**Computed values for point defects in crystals that contain yttrium: outward shift of the neighbours, maximum shift of a host atom and defect formation energy**

For 9 point defects in crystals that contain yttrium I ran r2SCAN calculations in VASP. The table shows the resulting outward shift of the neighbours, maximum shift of a host atom and defect formation energy.

```
crystal    crystal structure                                      defect  mean outward shift of neighbours (Å)  max. shift of a host atom (Å)  defect formation energy (eV)
YGa3              Cu3Au type          Ga-on-Y antisite, cell of 32 atoms                                  -0.1                          0.092                          4.32
YCuAs2                P4/nmm                 Y vacancy, cell of 31 atoms                                   0.0                          0.163                          5.09
YAl2             cubic Laves          Y-on-Al antisite, cell of 24 atoms                                   0.1                          0.105                          3.88
YSc3Al2N6               P3m1  Sc vacancy (site 2 of 3), cell of 47 atoms                                   0.1                          0.122                          9.96
YPtBi           half-Heusler          Pt-on-Y antisite, cell of 24 atoms                                  -0.1                          0.086                          4.92
LuYTa2O8                  C2   O vacancy (site 4 of 4), cell of 23 atoms                                  -0.1                          0.241                          6.74
YTiGe                 P4/nmm                 Y vacancy, cell of 23 atoms                                   0.0                          0.224                          3.54
YSc5N6                  C2/m  N vacancy (next to 6 Sc), cell of 35 atoms                                   0.1                          0.106                          3.95
YAuPb           half-Heusler          Y-on-Pb antisite, cell of 24 atoms                                  -0.1                          0.128                          1.37
```

The maximum shift of a host atom tells you little about the defect formation energy in this table. I don't see a consistent pattern. Of all the entries, the Sc vacancy in YSc3Al2N6 comes out with the highest defect formation energy (9.96 eV), while the lowest defect formation energy belongs to the Y-on-Pb antisite in YAuPb (1.37 eV).

These are neutral defects. Their energies are for atoms exchanged with the pure elements.